The table lists 10 point defects in crystals that contain palladium together with their defect formation energy and maximum shift of a host atom. All values were calculated with PBE in the unnamed code.

| crystal | crystal structure | defect | defect formation energy (eV) | max. shift of a host atom (Å) |
|---|---|---|---|---|
| Au3Pd | Cu3Au type | C interstitial, cell of 33 atoms | 2.785 | 0.1 |
| Ni2PdPtSi4 | Pm | Si-on-Pt antisite, cell of 32 atoms | 2.972 | 0.2 |
| Pd3PtSiGe3 | Pm | Si vacancy, cell of 31 atoms | 1.160 | 0.2 |
| BaPd2BiSb | Pmm2 | Ba vacancy (next to 6 Bi, 9 Pd and 3 Sb), cell of 29 atoms | 3.345 | 0.1 |
| PdPtSi | P-62m | Si vacancy (next to 6 Pd and 3 Pt), cell of 26 atoms | 2.775 | 0.2 |
| Pd3Pb2As | R-3m | Pd-on-Pb antisite, cell of 24 atoms | 0.163 | 0.3 |
| Zn2Cd4PdPt | Pmm2 | Zn vacancy (next to 8 Cd, 2 Pd and 2 Zn), cell of 31 atoms | 0.097 | 0.4 |
| HfPdBi | I4mm | Hf-on-Bi antisite, cell of 27 atoms | −0.369 | 0.2 |
| CsKPdBr4 | Pmmm | Pd vacancy, cell of 27 atoms | 2.612 | 0.3 |
| Ba2PdO3 | Immm | Pd vacancy, cell of 29 atoms | 1.157 | 0.3 |

- For the Ba vacancy in BaPd2BiSb the defect formation energy is 3.345 eV, the highest value in the table. For the Hf-on-Bi antisite in HfPdBi it is −0.369 eV, the lowest value.
- The defect formation energy and the maximum shift of a host atom are roughly opposed here. A higher defect formation energy generally comes with a smaller maximum shift of a host atom.
- The Pd vacancy in CsKPdBr4 and the Hf-on-Bi antisite in HfPdBi run against this tendency. Although the Pd vacancy in CsKPdBr4 has the higher defect formation energy (2.612 eV, compared with −0.369 eV for the Hf-on-Bi antisite in HfPdBi), its maximum shift of a host atom of 0.3 Å is larger than the 0.2 Å of the Hf-on-Bi antisite in HfPdBi.

The defects are neutral. Their energies are for atoms exchanged with the pure elements.